For 11 crystals that contain aluminium, the table gives the band gaps as calculated with G0W0@PBEsol in VASP. The calculations start from crystal structures that PBE has already relaxed. The formula fixes the mean atomic mass, so no calculation enters it.

| crystal | structure | mean atomic mass (u) | band gap (eV) |
|---|---|---|---|
| Ga3AlAs4 | P-43m | 67 | 1.242 |
| AlGaInAsP2 | Pmm2 | 58 | 1.681 |
| AlBiO3 | R3m | 57 | 3.483 |
| Al4As3P | P-43m | 45 | 1.865 |
| AlGa3P4 | Pmm2 | 45 | 2.129 |
| AlAgO2 | R-3m | 42 | 1.804 |
| YAlN2 | P4/mmm | 36 | 0.924 |
| Al2GaInO6 | Cm | 33 | 4.007 |
| YAl3N4 | P3m1 | 28 | 3.321 |
| GaAl3N4 | Pm | 26 | 4.796 |
| Al3BN4 | Pm | 18 | 5.783 |

Where the mean atomic mass is higher, the band gap tends to be smaller. Compare AlBiO3 and YAlN2. The mean atomic mass of AlBiO3 is higher, 57 u against 36 u, but its band gap is larger: 3.483 eV against 0.924 eV. The band gap is largest for Al3BN4 and smallest for YAlN2: 5.783 eV against 0.924 eV. The 3 crystals that contain arsenic have a mean band gap of 1.596 eV, while the others average 3.281 eV.